A table of films with (100) faces: surface energy and work function

Here are 17 films with (100) faces, each with its surface energy and work function as calculated using PBEsol in VASP.

| crystal | crystal structure | film | surface energy (J/m²) | work function (eV) |
|---|---|---|---|---|
| Ti3CN2(100) | C2/m | 4.5 Å | 3.688 | 3.86 |
| ZrTi4N5(100) | C2/m | 4.4 Å | 3.027 | 4.11 |
| Zr5CN4(100) | C2/m | 9.3 Å | 2.853 | 3.70 |
| VReSi4(100) | C2/m | 19.1 Å | 2.683 | 4.50 |
| TiSi(100) | Pnma | 9.7 Å | 2.600 | 3.01 |
| ZrVP(100) | Pnma | 9.8 Å | 2.584 | 4.65 |
| Sc2InN3(100) | P2_1/m | 11.1 Å | 2.498 | 5.22 |
| CoPd(100) | Pmmn | 4.0 Å | 2.177 | 4.66 |
| WSiGe(100) | Cmcm | 9.2 Å | 2.175 | 4.48 |
| CoGe(100) | C2/m | 11.4 Å | 1.994 | 4.55 |
| Al2Cu(100) | I4/mcm | 12.0 Å | 1.552 | 4.42 |
| Al2Ni(100) | C2/m | 19.3 Å | 1.210 | 4.47 |
| Si3Ge2C(100) | I-4m2 | 9.1 Å | 0.980 | 4.75 |
| CuAg2Sn(100) | Pmmn | 4.6 Å | 0.850 | 4.52 |
| LiMnAs(100) | P4/nmm | 5.7 Å | 0.824 | 3.34 |
| Li2CdAg(100) | F-43m | 11.4 Å | 0.792 | 3.76 |
| Cd2TeSe(100) | P4/nmm | 6.3 Å | 0.548 | 4.88 |

In this table, the work function does not rise or fall in any consistent way with the surface energy. Of all the crystals here, Sc2InN3(100) has the largest work function, at 5.22 eV, and TiSi(100) the smallest work function, at 3.01 eV.

TiSi(100) and ZrVP(100) have almost the same surface energy, 2.600 J/m² and 2.584 J/m², yet their work function differs clearly: 3.01 eV against 4.65 eV. The 3 crystals that contain titanium have a mean work function of 3.66 eV, against 4.42 eV for the rest.